Point defects in crystals that contain magnesium, defect formation energy and maximum gap near the Fermi level

For 11 point defects in crystals that contain magnesium, we calculated the defect formation energy and maximum gap near the Fermi level with LDA, using GPAW. The results are collected in the following table.

```
crystal	crystal structure	defect	defect formation energy (eV)	max. gap near the Fermi level (eV)
Mg2SiGeN4	P2_1	Ge vacancy, cell of 31 atoms	9.95	2.91
MgZnSn2O6	R3	Zn vacancy, cell of 39 atoms	6.82	2.28
MgZnO2	P3m1	O vacancy (site 2 of 8), cell of 47 atoms	4.43	1.80
Mg2Zn3CdS6	P3m1	S vacancy (site 2 of 6), cell of 35 atoms	4.27	1.63
Mg2ZnO3	P2/m	O vacancy (site 3 of 4), cell of 23 atoms	6.22	1.45
Mg2SiSnN4	I-4	Mg interstitial, cell of 33 atoms	4.18	1.27
MgSn2Br6	P-31m	Br vacancy, cell of 26 atoms	2.83	1.00
Mg3MnTe4	P-4m2	H interstitial, cell of 33 atoms	0.25	0.96
Mg2PtO4	Imma	O vacancy (next to 3 Mg and 1 Pt), cell of 27 atoms	4.35	0.84
MgSn2O4	Imma	O vacancy (3-fold site), cell of 27 atoms	3.91	0.60
MgHgSe2	Cm	Hg vacancy, +2% biaxial strain in the (10-10) plane, cell of 35 atoms	2.61	0.41
```

In most cases, the crystal with the higher defect formation energy also has the larger maximum gap near the Fermi level. An exception: the O vacancy in Mg2PtO4 has a defect formation energy of 4.35 eV and the Mg interstitial in Mg2SiSnN4 one of 4.18 eV, so the defect formation energy of the O vacancy in Mg2PtO4 is higher. Even so, the maximum gap near the Fermi level of the O vacancy in Mg2PtO4 (0.84 eV) is smaller than that of the Mg interstitial in Mg2SiSnN4 (1.27 eV). The defect energies are for neutral defects, with atoms exchanged with the pure elements.